This table gives calculated values of the outward shift of the neighbours, maximum shift of a host atom and defect formation energy for 7 zinc vacancies in crystals that contain sulfur. The calculations used r2SCAN and were carried out in VASP.

```
crystal   crystal structure                                               defect  mean outward shift of neighbours (Å)  max. shift of a host atom (Å)  defect formation energy (eV)
ZnCd3S4               P-43m                         Zn vacancy, cell of 31 atoms                                  0.00                           0.05                           4.8
ZnS                  P6_3mc           Zn vacancy (site 1 of 3), cell of 35 atoms                                 -0.05                           0.08                           4.6
Mg3Zn5S8                 Pm           Zn vacancy (site 5 of 5), cell of 31 atoms                                  0.10                           0.20                           4.6
Zn2CdS3                P3m1           Zn vacancy (site 1 of 2), cell of 23 atoms                                 -0.02                           0.20                           4.5
Zn2BeS3                P3m1           Zn vacancy (site 1 of 2), cell of 23 atoms                                 -0.08                           0.12                           4.3
Zn2TeS                  R3m  Zn vacancy (next to 3 S and 1 Te), cell of 27 atoms                                  0.05                           0.24                           2.4
Zn2In2S5                  –    Zn vacancy (site 2 of 2), sheet, cell of 35 atoms                                 -0.08                           0.34                           1.1
```

Of all the entries, the Zn vacancy in ZnCd3S4 shows the highest defect formation energy (4.8 eV), while the Zn vacancy in Zn2In2S5 shows the lowest defect formation energy (1.1 eV). As a rule, though with some deviations, the crystals whose maximum shift of a host atom is larger are those whose defect formation energy is lower. A counterexample is provided by the Zn vacancy in Mg3Zn5S8 and the Zn vacancy in Zn2BeS3. With a maximum shift of a host atom of 0.20 Å, the Zn vacancy in Mg3Zn5S8 exceeds the 0.12 Å of the Zn vacancy in Zn2BeS3 in this respect, yet its defect formation energy is higher: 4.6 eV, as opposed to 4.3 eV for the Zn vacancy in Zn2BeS3. Energies are given for neutral defects, with the pure elements serving as the reference for atoms added or removed.